The following table contains calculated values of the volumes per atom for 13 crystals that contain bromine. The calculations were carried out in GPAW 26.7.0 with rSCAN. The values of the mean atomic mass follow directly from the chemical formula and are not calculated results.

<table>
<tr><th>crystal</th><th>structure</th><th>mean atomic mass (u)</th><th>volume per atom (Å³)</th></tr>
<tr><td>CsBr</td><td>CsCl type</td><td>106.41</td><td>40.3</td></tr>
<tr><td>Cs2BrF</td><td>P4/mbm</td><td>91.18</td><td>35.6</td></tr>
<tr><td>Rb2TeBr6</td><td>Fm-3m</td><td>86.44</td><td>35.4</td></tr>
<tr><td>NaAgIBr</td><td>R3m</td><td>84.42</td><td>28.3</td></tr>
<tr><td>RbBr</td><td>CsCl type</td><td>82.69</td><td>35.0</td></tr>
<tr><td>TiSnBr6</td><td>Fm-3m</td><td>80.75</td><td>40.0</td></tr>
<tr><td>KBr</td><td>rock salt</td><td>59.50</td><td>35.6</td></tr>
<tr><td>KBr</td><td>CsCl type</td><td>59.50</td><td>31.0</td></tr>
<tr><td>NaBr</td><td>rock salt</td><td>51.45</td><td>26.3</td></tr>
<tr><td>LiBr</td><td>rock salt</td><td>43.42</td><td>20.7</td></tr>
<tr><td>LiBr</td><td>zinc blende</td><td>43.42</td><td>25.1</td></tr>
<tr><td>LiBr</td><td>wurtzite</td><td>43.42</td><td>25.2</td></tr>
<tr><td>Na2BrCl</td><td>P4/mmm</td><td>40.33</td><td>24.1</td></tr>
</table>

Crystals with a higher mean atomic mass mostly have a larger volume per atom as well. An exception is found in NaAgIBr and KBr (rock salt): NaAgIBr has the higher mean atomic mass of the two (84.42 u against 59.50 u), yet its volume per atom is smaller than that of KBr (rock salt) (28.3 Å³ against 35.6 Å³). Of the crystals listed, CsBr has the largest volume per atom, at 40.3 Å³, and LiBr (rock salt) the smallest, at 20.7 Å³. Averaged over the 3 crystals that contain lithium, the volume per atom is 23.7 Å³, and averaged over the others, 33.2 Å³. Along LiBr (rock salt) 20.7 Å³, NaBr 26.3 Å³, KBr (rock salt) 35.6 Å³, where only one element moves down its group, each step is accompanied by a rise in the volume per atom.